Lattice parameter b and lattice parameter a across crystals of space group Pm that contain sulfur

What follows are the calculated lattice parameter b and lattice parameter a of 14 crystals of space group Pm that contain sulfur. The method was PBE+D3(BJ), and the program was GPAW 26.7.0.

```
crystal,b (Å),a (Å)
Zr2TeSe2S,3.727,6.21
W3MoS8,3.190,5.68
SiSnTe2S2,3.549,6.24
Ta2ReMoTe4S4,3.371,5.82
NbGaSe2S2,3.474,5.78
GeSnSeS3,3.586,5.85
Ti3WSe5S3,3.336,5.83
ReMo3Te4S4,3.279,5.71
NbW3Se6S2,3.280,5.68
Ta3ReTe4S4,3.406,5.87
TaGaSe2S2,3.504,5.83
TiPtTe3S,3.759,5.92
Sb4TeSe3S2,4.014,6.96
VGaSe2S2,3.304,5.69
```

Crystals with a larger lattice parameter b tend to have a larger lattice parameter a as well. The tendency does not hold for NbGaSe2S2 and Ti3WSe5S3. Of the two, NbGaSe2S2 has the larger lattice parameter b, at 3.474 Å compared with 3.336 Å. But its lattice parameter a of 5.78 Å is smaller than the 5.83 Å of Ti3WSe5S3. On average, the lattice parameter a is 6.10 Å for the 7 crystals that contain tellurium. For the rest, it is 5.76 Å. In VGaSe2S2 5.69 Å, NbGaSe2S2 5.78 Å, TaGaSe2S2 5.83 Å, a single element moves down its group. The lattice parameter a climbs steadily along the way. Not all of these crystals are known to be makeable. Calculations of this kind cannot settle that, and some exist only on paper.